We calculated surface energy, ionisation energy and band gap for 17 films that contain magnesium with PBE in Quantum ESPRESSO 7.5, and the results are collected in the table below.

| crystal | crystal structure | film | surface energy (J/m²) | ionisation energy (eV) | band gap (eV) |
|---|---|---|---|---|---|
| KMgAs(100) | P4/nmm | 11.4 Å | 0.512 | 3.632 | 0.82 |
| MgAl2N2(11-20) | R-3m | 6.1 Å | 1.708 | 3.970 | 0.88 |
| MgZnO2(10-10) | R-3m | 5.3 Å | 1.470 | 4.852 | 1.08 |
| MgHfN2(110) | I-42d | 8.6 Å | 1.744 | 3.941 | 1.25 |
| Mg3ZnO4(11-20) | R-3m | 7.6 Å | 1.928 | 4.666 | 1.31 |
| Mg3PN(100) | Pnma | 5.9 Å | 0.944 | 3.969 | 1.34 |
| CaMg2Sb2(0001) | P-3m1 | 7.6 Å | 0.510 | 4.042 | 1.48 |
| MgCd4Se5(11-20) | R3m | 6.5 Å | 0.323 | 5.707 | 1.62 |
| MgCdTe2(11-20) | R3m | 7.0 Å | 0.281 | 5.491 | 1.86 |
| MgZnSe2(11-20) | P3m1 | 8.3 Å | 0.318 | 6.040 | 2.35 |
| Mg2TeS(010) | Cm | 6.5 Å | 0.357 | 5.576 | 2.44 |
| Mg4CdS5(11-20) | R3m | 6.1 Å | 0.544 | 6.029 | 2.64 |
| MgTi2O5(001) | Cmcm | 5.1 Å | 1.134 | 6.016 | 2.75 |
| MgTe(110) | zinc blende | 4.6 Å | 0.265 | 5.956 | 2.89 |
| Sr2MgB2O6(100) | C2/m | 12.0 Å | 0.856 | 4.398 | 3.21 |
| MgZrO3(11-20) | R3c | 5.3 Å | 0.970 | 6.269 | 4.15 |
| MgF2(001) | rutile | 4.6 Å | 1.033 | 7.592 | 5.62 |

Sorting by ionisation energy mostly sorts by band gap as well: crystals with a higher ionisation energy generally show a larger band gap. Compare MgCd4Se5(11-20) with Sr2MgB2O6(100): MgCd4Se5(11-20) has the higher ionisation energy, 5.707 eV against 4.398 eV, and still its band gap is smaller, 1.62 eV against 3.21 eV. The band gap is largest for MgF2(001), at 5.62 eV, and smallest for KMgAs(100), at 0.82 eV.